For 8 crystals that contain tellurium we have calculated the mean nearest-neighbour distance and elastic constant C13 with PBEsol, using the unnamed code, and the results are collected in the following table.

```
crystal      structure  mean nearest-neighbour distance (Å)  C13 (GPa)
Hg5Te2Se3          R3m                                 2.68       32.9
PdTe2        CdI2 type                                 2.70       48.5
ZnAu2GeTe4         I-4                                 2.65       47.0
HgZnTe2         P6_3mc                                 2.68       29.0
Mg2AlAgTe4       I-42m                                 2.68       36.1
Cd2Hg2Te3Se       P3m1                                 2.75       29.3
MgZn5Te3Se3       P3m1                                 2.51       31.3
Mg2AlCuTe4       I-42m                                 2.64       37.9
```

The highest elastic constant C13 in the table belongs to PdTe2 (48.5 GPa), the lowest to HgZnTe2 (29.0 GPa). Between the elastic constant C13 and the mean nearest-neighbour distance no clear relation can be seen in this table. Taking the 3 crystals that contain mercury on their own, we find a mean elastic constant C13 of 30.4 GPa. For the remaining crystals the mean is 40.2 GPa.